The table below lists the volume per atom, band gap and formation energy of 9 crystals of space group I-4, all calculated with r2SCAN in the unnamed code.

```
crystal     volume per atom (Å³)  band gap (eV)  formation energy (eV/atom)
ZrHfSi2O8                    9.8           4.83                      -3.368
WMoPb2O8                    15.0           3.21                      -2.032
SrHfTiPbO6                  12.9           2.95                      -3.088
GaAg2BS4                    18.8           2.11                      -0.502
Ag2AsPN4                    11.9           1.65                       0.172
Ga4SiGeS2                   21.8           1.53                      -0.368
Al4GaSb5                    29.3           1.40                      -0.261
InAu2BS4                    19.8           0.36                      -0.290
BeCu2GeTe4                  25.6           0.17                      -0.206
```

The band gap and the volume per atom largely run against each other here: a larger band gap usually comes with a smaller volume per atom. The trend does not hold for WMoPb2O8 and Ag2AsPN4. Although the band gap of WMoPb2O8 is larger (3.21 eV versus 1.65 eV), its volume per atom (15.0 Å³) is larger than that of Ag2AsPN4 (11.9 Å³). Splitting the table, we find a mean volume per atom of 12.6 Å³ for the 3 crystals that contain oxygen and of 21.2 Å³ for all others. The volume per atom ranges from 9.8 Å³ for ZrHfSi2O8 to 29.3 Å³ for Al4GaSb5.